Computed formation energy, density and mean nearest-neighbour distance across crystals that contain selenium

For 6 crystals that contain selenium, the formation energy, density and mean nearest-neighbour distance were calculated with PET-MAD-S 1.6, using UPET, and the results are collected in the table. The column of mean atomic mass comes from the formula, not from the calculations.

\begin{tabular}{lrrrrr}
\hline
crystal & structure & formation energy (eV/atom) & mean atomic mass (u) & density (g/cm³) & mean nearest-neighbour distance (Å) \\
\hline
Li2InSbSe4 & I-4m2 & -0.820 & 71 & 5.274 & 2.778 \\
Zn5Te3Se2 & R3m & -0.681 & 87 & 5.505 & 2.539 \\
BeCdHgSe3 & P3m1 & -0.551 & 93 & 6.185 & 2.442 \\
Cd4PbSe5 & Imm2 & -0.684 & 105 & 5.676 & 2.681 \\
Mg3TeSeS & Imm2 & -1.381 & 52 & 3.161 & 2.568 \\
Cu2AuAsSe4 & P-42m & -0.076 & 89 & 6.488 & 2.428 \\
\hline
\end{tabular}

Crystals with a higher density tend to have a higher formation energy as well. Compare Cd4PbSe5 with Zn5Te3Se2: although Cd4PbSe5 has the higher density, 5.676 g/cm³ as opposed to 5.505 g/cm³, its formation energy (-0.684 eV/atom) is lower than that of Zn5Te3Se2 (-0.681 eV/atom). Of all crystals in the table, Cu2AuAsSe4 has the highest formation energy, at -0.076 eV/atom, and Mg3TeSeS the lowest, at -1.381 eV/atom.